### Data brief on crystals of space group I4/mmm that contain platinum: Debye temperature, shear modulus and maximum atomic spin moment

This brief covers 10 crystals of space group I4/mmm that contain platinum. The Debye temperature, shear modulus and maximum atomic spin moment in the table come from my PBEsol calculations in the unnamed code.

\begin{tabular}{lrrr}
\hline
crystal & elastic Debye temperature (K) & shear modulus (GPa) & max. spin moment of an atom (μB) \\
\hline
Fe2PdPt5 & 315.1 & 90.8 & 3.3 \\
Cr2Pd5Pt & 378.5 & 92.3 & 2.7 \\
Al2Ni5Pt & 465.4 & 97.4 & 0.3 \\
MnFe2Pt5 & 332.9 & 98.0 & 3.6 \\
Fe2NiPt5 & 340.6 & 103.5 & 3.2 \\
Al2NiPt5 & 353.9 & 105.8 & 0.3 \\
Fe2CoPt5 & 352.9 & 111.5 & 3.1 \\
MnCo5Pt2 & 428.5 & 112.4 & 2.8 \\
Co2Ni5Pt & 472.4 & 114.1 & 1.7 \\
Co2NiPt5 & 362.8 & 119.4 & 1.9 \\
\hline
\end{tabular}

On the whole, a higher Debye temperature mostly comes with a smaller maximum atomic spin moment here. MnCo5Pt2 and Al2NiPt5 do not fit the tendency. With 428.5 K against 353.9 K, MnCo5Pt2 has the higher Debye temperature, while its maximum atomic spin moment of 2.8 μB is larger than the 0.3 μB of Al2NiPt5.